Overview of density of states near the Fermi level and lattice parameter a for crystals with the hcp structure

Here we collect 11 crystals with the hcp structure and their density of states near the Fermi level and lattice parameter a. Every value was calculated with MS2, using GPAW 26.7.0.

| crystal | DOS within 0.2 eV of the Fermi level (states/eV per atom) | a (Å) |
|---|---|---|
| Zr | 1.0 | 3.225 |
| Zn | 0.2 | 2.579 |
| Nb | 1.4 | 2.852 |
| Ag | 0.3 | 2.859 |
| Pt | 1.7 | 2.716 |
| Cd | 0.2 | 2.936 |
| Cu | 0.3 | 2.519 |
| Hf | 0.7 | 3.166 |
| Ti | 0.9 | 2.928 |
| Fe | 1.2 | 2.437 |
| Ru | 0.8 | 2.695 |

The density of states near the Fermi level and the lattice parameter a show no obvious trend against each other in this set. The largest lattice parameter a in the table belongs to Zr (3.225 Å), the smallest lattice parameter a to Fe (2.437 Å).